### Crystals of space group P-31m: band gaps

In this experiment 10 crystals of space group P-31m were calculated with PBE0@PBE in GPAW, and their band gaps are set out below. Geometries were taken from a prior relaxation with PBEsol. The column of mean atomic mass derives from the formula alone, not from the calculations.

| crystal | band gap (eV) | mean atomic mass (u) |
|---|---|---|
| SnSb2O6 | 2.598 | 51 |
| SrBi2O6 | 3.462 | 67 |
| PbSb2O6 | 3.825 | 61 |
| CdSb2O6 | 4.038 | 50 |
| CaSb2O6 | 5.397 | 42 |
| BaSb2O6 | 5.415 | 53 |
| BaCaSb4O12 | 5.426 | 48 |
| SrSb2O6 | 5.455 | 47 |
| SrAs2O6 | 6.086 | 37 |
| Li2ZrF6 | 10.339 | 24 |

Sorting the table by band gap shows the mean atomic mass decreasing for the most part. The tendency fails for PbSb2O6 relative to SnSb2O6: the band gap is larger for PbSb2O6 (3.825 eV, as against 2.598 eV), whereas the mean atomic mass is higher (61 u, as against 51 u). Each step down the group gives a lower value of band gap: SrAs2O6 6.086 eV, SrSb2O6 5.455 eV, SrBi2O6 3.462 eV. No crystal in the table exceeds Li2ZrF6 in band gap (10.339 eV), and none falls below SnSb2O6 (2.598 eV). Dividing the table by whether the crystals contain antimony gives a mean band gap of 4.593 eV for the 7 that do and 6.629 eV for those that do not.